## Crystals with the wurtzite structure: lattice parameter c, density and volume per atom

Values for lattice parameter c, density and volume per atom of 9 crystals with the wurtzite structure come from MS2 calculations run in VASP. The mean atomic mass needs no calculation, just the formula.

```
crystal   c (Å)  density (g/cm³)  mean atomic mass (u)  volume per atom (Å³)
BP       5.2726             3.00                    21                  11.6
BeO      4.3666             3.04                    13                   6.8
AlN      4.9731             3.29                    20                  10.4
AlSb     7.1654             4.20                    74                  29.4
InP      6.8520             4.70                    73                  25.7
InAs     7.0723             5.57                    95                  28.3
CdTe     7.5430             5.77                   120                  34.6
NbN      6.0187             6.83                    53                  13.0
InN      5.7331             6.83                    64                  15.7
```

Where the volume per atom is larger, the lattice parameter c is mostly larger as well. InN breaks the pattern relative to NbN, with a larger volume per atom (15.7 Å³ vs 13.0 Å³) but a smaller lattice parameter c (5.7331 Å vs 6.0187 Å). Going down the group (InN 5.7331 Å, InP 6.8520 Å, InAs 7.0723 Å), the lattice parameter c rises at each step.